Point defects in crystals that contain tantalum: distance to the site's neighbours and change in volume per atom

For 8 point defects in crystals that contain tantalum, I calculated the distance to the site's neighbours and change in volume per atom with PET-OMat-S in UPET. The results are in the table below.

```
crystal      crystal structure                                                                defect  mean distance to neighbours (Å)  change in volume (%)
Ta3Al5                    Pmmm                                                                20% Sn                             2.96                   4.9
Ta3Nb3As2P4                 Cm                                                              16.7% Hf                             2.61                   1.0
TaNbC2                  P4/mmm                                            Zr-doped, cell of 32 atoms                             2.29                   0.9
Ta2GaC                P6_3/mmc                                            Ge-doped, cell of 32 atoms                             2.97                  -0.2
LaTaO4                  P2_1/c                                            Zr-doped, cell of 24 atoms                             2.11                   1.3
Ta2O5                     Cmmm                                                              8.33% Mo                             1.99                   0.0
TiTaSi4                 P2_1/m                                                              12.5% Bi                             2.91                  12.1
TaSiC2                    P3m1  Nb-doped, +1.5% biaxial strain in the (0001) plane, cell of 32 atoms                             2.11                   0.1
```

At 2.97 Å, the distance to the site's neighbours of Ge-doped Ta2GaC is the largest in the table. That of Ta2O5 with 8.33% Mo, at 1.99 Å, is the smallest. The distance to the site's neighbours does not follow the change in volume per atom in any clear way here.